**Crystals that contain tellurium compared by formation energy, density and mean nearest-neighbour distance**

For 17 crystals that contain tellurium we calculated the formation energy, density and mean nearest-neighbour distance with rev-vdW-DF2, using VASP. The results are collected in the table below. Unlike the other columns, the mean atomic mass needs no calculation, since the formula alone determines it.

```json
[
  {"crystal": "Mo3TeO12", "structure": "Pm", "formation energy (eV/atom)": -1.71, "density (g/cm³)": 5.03, "mean nearest-neighbour distance (Å)": 1.8034, "mean atomic mass (u)": 38},
  {"crystal": "Hf5Te4Se6", "structure": "P3m1", "formation energy (eV/atom)": -1.13, "density (g/cm³)": 7.76, "mean nearest-neighbour distance (Å)": 2.7430, "mean atomic mass (u)": 125},
  {"crystal": "HfTeSe", "structure": "P6_3mc", "formation energy (eV/atom)": -0.93, "density (g/cm³)": 7.71, "mean nearest-neighbour distance (Å)": 2.7589, "mean atomic mass (u)": 128},
  {"crystal": "HfTiTe4", "structure": "P2/m", "formation energy (eV/atom)": -0.76, "density (g/cm³)": 7.25, "mean nearest-neighbour distance (Å)": 2.8056, "mean atomic mass (u)": 123},
  {"crystal": "GaIn7TeSe7", "structure": "P3m1", "formation energy (eV/atom)": -0.45, "density (g/cm³)": 5.39, "mean nearest-neighbour distance (Å)": 2.6679, "mean atomic mass (u)": 97},
  {"crystal": "MgSnTeSe", "structure": "P-6m2", "formation energy (eV/atom)": -0.43, "density (g/cm³)": 4.05, "mean nearest-neighbour distance (Å)": 2.7320, "mean atomic mass (u)": 87},
  {"crystal": "Cd2SnTeSe2", "structure": "P3m1", "formation energy (eV/atom)": -0.42, "density (g/cm³)": 6.69, "mean nearest-neighbour distance (Å)": 2.9191, "mean atomic mass (u)": 105},
  {"crystal": "TiMoTe4", "structure": "Pmn2_1", "formation energy (eV/atom)": -0.40, "density (g/cm³)": 7.10, "mean nearest-neighbour distance (Å)": 2.7446, "mean atomic mass (u)": 109},
  {"crystal": "SnPbTeS", "structure": "Amm2", "formation energy (eV/atom)": -0.36, "density (g/cm³)": 6.85, "mean nearest-neighbour distance (Å)": 2.8203, "mean atomic mass (u)": 121},
  {"crystal": "GaInTe2", "structure": "P4/ncc", "formation energy (eV/atom)": -0.29, "density (g/cm³)": 6.08, "mean nearest-neighbour distance (Å)": 2.8611, "mean atomic mass (u)": 110},
  {"crystal": "GaSb3Te2Se3S", "structure": "Cm", "formation energy (eV/atom)": -0.25, "density (g/cm³)": 5.80, "mean nearest-neighbour distance (Å)": 2.7226, "mean atomic mass (u)": 96},
  {"crystal": "Cd2Bi2Te5", "structure": "P-3m1", "formation energy (eV/atom)": -0.19, "density (g/cm³)": 7.00, "mean nearest-neighbour distance (Å)": 2.9842, "mean atomic mass (u)": 142},
  {"crystal": "Sb2Te2Se", "structure": "Cm", "formation energy (eV/atom)": -0.18, "density (g/cm³)": 6.23, "mean nearest-neighbour distance (Å)": 2.9646, "mean atomic mass (u)": 116},
  {"crystal": "Ge4SnTe4Se", "structure": "R3m", "formation energy (eV/atom)": -0.17, "density (g/cm³)": 6.01, "mean nearest-neighbour distance (Å)": 2.8592, "mean atomic mass (u)": 100},
  {"crystal": "AuSn2SbTe5", "structure": "P3m1", "formation energy (eV/atom)": -0.14, "density (g/cm³)": 7.36, "mean nearest-neighbour distance (Å)": 3.0186, "mean atomic mass (u)": 133},
  {"crystal": "TlGeTe3", "structure": "P-31m", "formation energy (eV/atom)": -0.03, "density (g/cm³)": 6.90, "mean nearest-neighbour distance (Å)": 2.6989, "mean atomic mass (u)": 132},
  {"crystal": "P2Te", "structure": "P4/nmm", "formation energy (eV/atom)": 0.17, "density (g/cm³)": 4.81, "mean nearest-neighbour distance (Å)": 2.4109, "mean atomic mass (u)": 63}
]
```

Sorting by mean atomic mass and by density gives broadly similar orders, since crystals with a higher mean atomic mass tend to have a higher density. When Cd2Bi2Te5 and Hf5Te4Se6 are compared, the tendency is reversed: Cd2Bi2Te5 has the higher mean atomic mass, 142 u against 125 u, yet its density is lower, 7.00 g/cm³ against 7.76 g/cm³. Density equals mean atomic mass divided by volume per atom. The atoms of Cd2Bi2Te5 are heavier than those of Hf5Te4Se6, but they occupy 33.766 Å³ each against 26.764 Å³. The larger volume is enough to make Cd2Bi2Te5 the less dense crystal. The density spans a range from 4.05 g/cm³ for MgSnTeSe up to 7.76 g/cm³ for Hf5Te4Se6.